The table below lists the effective hole mass and band gap of 6 crystals that contain selenium, as calculated with r2SCAN+rVV10 in VASP. The structures used here are those obtained from a previous relaxation with r2SCAN.

```
crystal        structure  hole mass (mₑ)  band gap (eV)
LiInSeS       I2_12_12_1             0.5           2.38
Yb4Se3S            Pm-3m             0.4           2.27
ZnGa4CdSe8            C2             0.4           1.89
MgPb2SeS2         I4/mmm             0.4           1.34
Ge2SeS            P4/nmm             0.1           0.71
CdCu2SiTe3Se          Cm             0.2           0.64
```

- Crystals with a larger band gap tend, on the whole, to have a larger effective hole mass as well.
- One departure concerns Ge2SeS and CdCu2SiTe3Se. With a band gap of 0.71 eV, Ge2SeS exceeds CdCu2SiTe3Se (0.64 eV), while its effective hole mass, at 0.1 mₑ, is smaller than that of CdCu2SiTe3Se, at 0.2 mₑ.
- LiInSeS stands at the upper end of the range, with a band gap of 2.38 eV, and CdCu2SiTe3Se at the lower end, with 0.64 eV.